# Oxygen vacancies compared by density of states near the Fermi level, outward shift of the neighbours and defect formation energy

This table holds 8 oxygen vacancies. Each row gives the density of states near the Fermi level, outward shift of the neighbours and defect formation energy, calculated with LDA in VASP.

| crystal | crystal structure | defect | DOS within 0.4 eV of the Fermi level (states/eV per atom) | mean outward shift of neighbours (Å) | defect formation energy (eV) |
|---|---|---|---|---|---|
| LiInO | Cmmm | O vacancy, −0.8% biaxial strain in the (110) plane, cell of 23 atoms | 0.17 | 0.152 | 2.5 |
| Hf2TiWO8 | Cmmm | O vacancy (next to 2 Hf and 1 Ti), cell of 23 atoms | 0.54 | -0.040 | 7.2 |
| SrRuO3 | Cmcm | O vacancy (5-fold site), cell of 29 atoms | 0.60 | -0.029 | 4.2 |
| InFeO3 | P6_3/mmc | O vacancy (3-fold site), cell of 29 atoms | 0.51 | 0.220 | 3.3 |
| ZnCuO2 | P3m1 | O vacancy (next to 3 Cu and 1 Zn), cell of 35 atoms | 0.55 | 0.471 | 2.4 |
| TiNbO4 | P-42_1m | O vacancy (next to 1 Nb and 2 Ti), cell of 23 atoms | 0.59 | 0.060 | 6.6 |
| VO2 | P4_2/mnm | O vacancy, cell of 23 atoms | 0.65 | 0.323 | 4.4 |
| ReWO6 | P4/mmm | O vacancy (next to 1 Re and 1 W), cell of 31 atoms | 0.25 | 0.087 | 4.4 |

As a rule, a larger outward shift of the neighbours comes with a lower defect formation energy. The rule is a tendency, not a law. The O vacancy in LiInO has an outward shift of the neighbours of 0.152 Å and a defect formation energy of 2.5 eV. The O vacancy in VO2 has a larger outward shift of the neighbours, 0.323 Å. Its defect formation energy, 4.4 eV, is nonetheless higher. This pair goes against the trend. The outward shift of the neighbours ranges from -0.040 Å for the O vacancy in Hf2TiWO8 to 0.471 Å for the O vacancy in ZnCuO2. The defects are neutral. Their energies are for atoms exchanged with the pure elements.